# Table of mean nearest-neighbour distance and work function for films with (10-10) faces

The table below lists mean nearest-neighbour distance and work function for 13 films with (10-10) faces. These are calculated values, obtained with RPBE using SIESTA 5.4.2.

```
crystal              crystal structure                     film  mean nearest-neighbour distance (Å)  work function (eV)
Ti(10-10)                            –  10 Å, Ti at the surface                                2.810                2.93
Li3LaBi2(10-10)                      –  12 Å, Li at the surface                                2.928                3.28
MgRh2Bi(10-10)                       –   7 Å, Mg at the surface                                2.699                3.32
Fe2Ni(10-10)                         –  10 Å, Fe at the surface                                2.373                3.63
Ti3Ta(10-10)                         –  10 Å, Ta at the surface                                2.782                3.65
VN(10-10)                    NiAs type                    9.5 Å                                2.035                3.87
Rh2SnBi(10-10)                       –   7 Å, Sn at the surface                                2.727                3.89
Li7La3Cu2Bi6(10-10)                  –  12 Å, Cu at the surface                                2.830                3.96
RhBi(10-10)                          –   7 Å, Bi at the surface                                2.785                3.98
Li7La3Ag2Bi6(10-10)                  –  12 Å, Ag at the surface                                2.940                4.04
Li7La3In2Bi6(10-10)                  –  12 Å, In at the surface                                2.980                4.06
ZnRh2Bi(10-10)                       –   7 Å, Zn at the surface                                2.630                4.18
Ti3Al(10-10)                         –  10 Å, Al at the surface                                2.822                4.35
```

Comparing the mean nearest-neighbour distance with the work function across the table, no obvious trend shows up. With mean nearest-neighbour distances of 2.810 Å and 2.830 Å, Ti(10-10) and Li7La3Cu2Bi6(10-10) are very close in mean nearest-neighbour distance. Their work functions, 2.93 eV and 3.96 eV, are not. Looking at the mean nearest-neighbour distance, the range runs from 2.035 Å for VN(10-10) up to 2.980 Å for Li7La3In2Bi6(10-10).